# Crystals that contain calcium: Poisson's ratio, Debye temperature and formation energy

Below are 7 crystals that contain calcium with their Poisson's ratio, Debye temperature and formation energy. Each value was computed in SIESTA 5.4.2 at the WC level.

```
crystal,Poisson's ratio,elastic Debye temperature (K),formation energy (eV/atom)
CaZn3O4 (Amm2),0.42,298,-1.93
CaPbF4 (R-3m),0.36,292,-3.37
CaCdPF (P4/nmm),0.30,323,-1.91
CaCuO2 (P4/mmm),0.27,576,-2.00
CaAl2C2 (P2/m),0.26,619,0.16
Ca6Sb2AsN (Fm-3m),0.21,342,-1.19
CaLiSb (P4/nmm),0.20,311,-0.99
```

A higher Poisson's ratio usually goes with a lower formation energy in this table. Not all pairs follow the trend. CaZn3O4 has a higher Poisson's ratio than CaPbF4 (0.42 vs. 0.36). Its formation energy is higher, though: −1.93 eV/atom vs. −3.37 eV/atom. The formation energy is highest for CaAl2C2 and lowest for CaPbF4. The two values are 0.16 eV/atom and −3.37 eV/atom.